The table lists the estimated Vickers hardness and bulk modulus of 7 crystals of two elements, calculated with HSE06 in VASP.

```
crystal         estimated Vickers hardness (GPa)  bulk modulus (GPa)
InP (wurtzite)                               5.4               67.03
SiSn (P6_3mc)                                6.6               65.40
GaP (wurtzite)                               8.6               88.91
SiGe (P6_3mc)                                9.7               85.34
GaN (wurtzite)                              17.7              195.38
AlN (wurtzite)                              20.0              214.13
SiC (P6_3mc)                                30.6              233.24
```

Ordered by estimated Vickers hardness, the crystals fall roughly into the same order of bulk modulus. Compared with InP, SiSn has a higher estimated Vickers hardness (6.6 GPa against 5.4 GPa) but a lower bulk modulus (65.40 GPa against 67.03 GPa), contrary to the trend.